**Table of distance to the site's neighbours, substitution energy, change in volume per atom and density of states near the Fermi level for gallium-doped crystals**

The distance to the site's neighbours, substitution energy, change in volume per atom and density of states near the Fermi level given here for 6 gallium-doped crystals are calculated values, obtained with BEEF-vdW in VASP.

| crystal | crystal structure | defect | mean distance to neighbours (Å) | substitution energy (eV) | change in volume (%) | DOS within 0.4 eV of the Fermi level (states/eV per atom) |
|---|---|---|---|---|---|---|
| Ni2Ge | P6_3/mmc | Ga-doped, cell of 36 atoms | 2.5659 | -0.319 | 0.00 | 0.605 |
| TiTaAl2 | P4/mmm | Ga-doped, cell of 32 atoms | 2.8527 | 0.104 | -0.12 | 0.623 |
| AlCo2Si2 | P-3m1 | Ga-doped, cell of 45 atoms | 2.6119 | 0.551 | 0.71 | 0.393 |
| Al3Pt2 | P-3m1 | Ga-doped, cell of 45 atoms | 2.6273 | 0.702 | 0.18 | 0.205 |
| TiAlCu2 | Heusler | Ga-doped, cell of 32 atoms | 2.6415 | 0.289 | -0.03 | 0.509 |
| InNi3Sn2 | P6/mmm | Ga-doped, cell of 36 atoms | 2.5903 | -0.095 | -0.84 | 0.465 |

Crystals with a higher density of states near the Fermi level tend to have a lower substitution energy. The tendency is not followed by Ga-doped TiTaAl2 and Ga-doped Ni2Ge. Although the density of states near the Fermi level of Ga-doped TiTaAl2 is higher (0.623 states/eV per atom against 0.605 states/eV per atom), its substitution energy is higher than that of Ga-doped Ni2Ge (0.104 eV against -0.319 eV). The defects are neutral, and their energies refer to atoms exchanged with the pure elements.